**Bulk modulus and Young's modulus for a set of crystals of space group Fm-3m that contain oxygen**

Below are the bulk modulus and Young's modulus of 16 crystals of space group Fm-3m that contain oxygen. The values are results of r2SCAN calculations carried out with VASP.

```
crystal    bulk modulus (GPa)  Young's modulus (GPa)
CaGe2PbO6                 200                    318
SrGe2PbO6                 193                    314
CaTa2O6                   223                    300
SrCaTi2O6                 191                    296
BaGe2PbO6                 179                    293
Sr2TiSnO6                 177                    265
BaCaSn2O6                 165                    250
BaSrNb2O6                 187                    240
Sr2FeRuO6                 172                    237
Ba2WMoO6                  177                    236
Ba2GaOsO6                 174                    233
Sr2LuFeO6                 161                    215
Ba2YNbO6                  148                    214
Ba2MnTeO6                 131                    177
SrNb2PbO6                 192                    168
Ca6SnPbO2                  59                    118
```

For most crystals in the table, a higher bulk modulus corresponds to a higher Young's modulus. One exception is SrNb2PbO6. Its bulk modulus is higher than that of BaCaSn2O6 (192 GPa against 165 GPa), but its Young's modulus, 168 GPa, is lower than that of BaCaSn2O6, 250 GPa. It should be kept in mind that these calculations do not establish whether each crystal can be made, and some are known only on paper.